# The band gaps of crystals of three elements

With HSE06@PBE in GPAW 26.7.0, the band gaps were calculated for 7 crystals of three elements, and the table collects the results. The calculations start from structures relaxed earlier with r2SCAN. The column of mean atomic mass is derived from the formula rather than calculated.

| crystal | mean atomic mass (u) | band gap (eV) |
|---|---|---|
| Cd3Se2S (Cm) | 87.87 | 1.504 |
| LiNO3 (R3m) | 13.79 | 4.608 |
| KTaO3 (cubic perovskite) | 53.61 | 3.899 |
| Si3CO8 (P3m1) | 18.69 | 7.149 |
| CaZnO2 (P-6m2) | 34.36 | 2.247 |
| Ga2InP3 (I-4m2) | 57.86 | 1.949 |
| HfP2S6 (Fdd2) | 48.09 | 3.448 |

Crystals with a larger band gap tend to have a lower mean atomic mass. The tendency does not hold for KTaO3 and CaZnO2: the band gap of KTaO3 is larger (3.899 eV against 2.247 eV), but its mean atomic mass, 53.61 u, is higher than that of CaZnO2, 34.36 u. At the extremes of band gap stand Si3CO8 with 7.149 eV and Cd3Se2S with 1.504 eV.